Calculated outward shift of the neighbours, maximum shift of a host atom and gap between filled and empty levels for sulfur vacancies

This log entry collects the outward shift of the neighbours, maximum shift of a host atom and gap between filled and empty levels of 11 sulfur vacancies, calculated at the PBE+D3(BJ) level in VASP 6.6.1.

| crystal | crystal structure | defect | mean outward shift of neighbours (Å) | max. shift of a host atom (Å) | gap between filled and empty levels (eV) |
|---|---|---|---|---|---|
| NbS2Cl2 | C2/m | S vacancy (site 2 of 2), cell of 29 atoms | −0.865 | 0.86 | 1.3 |
| As2S3 | C2/m | S vacancy (site 3 of 3), cell of 29 atoms | −0.113 | 0.34 | 0.7 |
| CuBiSCl2 | Cmcm | S vacancy, cell of 29 atoms | 0.483 | 0.88 | 0.6 |
| PtSnSeS3 | P3m1 | S vacancy (site 2 of 3), cell of 23 atoms | −0.009 | 0.73 | 0.5 |
| W2Mo2SeS7 | Cm | S vacancy (site 1 of 7), cell of 23 atoms | −0.045 | 0.07 | 0.5 |
| WS2 | P6_3/mmc | S vacancy, cell of 23 atoms | −0.043 | 0.05 | 0.4 |
| WMoS4 | R3m | S vacancy (site 4 of 4), cell of 23 atoms | −0.031 | 0.04 | 0.1 |
| HfSnSe2S2 | P3m1 | S vacancy (next to 3 Sn), −3.6% biaxial strain in the (0001) plane, cell of 23 atoms | −0.026 | 0.63 | 0.1 |
| TiS3 | P2_1/m | S vacancy (site 3 of 3), −1% biaxial strain in the (001) plane, cell of 31 atoms | −0.972 | 0.97 | 0.1 |
| MoS2 | P6_3/mmc | S vacancy, +2% biaxial strain in the (0001) plane, cell of 23 atoms | −0.021 | 0.05 | 0.1 |
| WTeS | P-6m2 | S vacancy, −1.2% biaxial strain in the (0001) plane, cell of 23 atoms | −0.025 | 0.03 | 0.0 |

The largest outward shift of the neighbours in the table belongs to the S vacancy in CuBiSCl2 (0.483 Å), the smallest outward shift of the neighbours to the S vacancy in TiS3 (−0.972 Å). For this set, gap between filled and empty levels shows no obvious dependence on outward shift of the neighbours.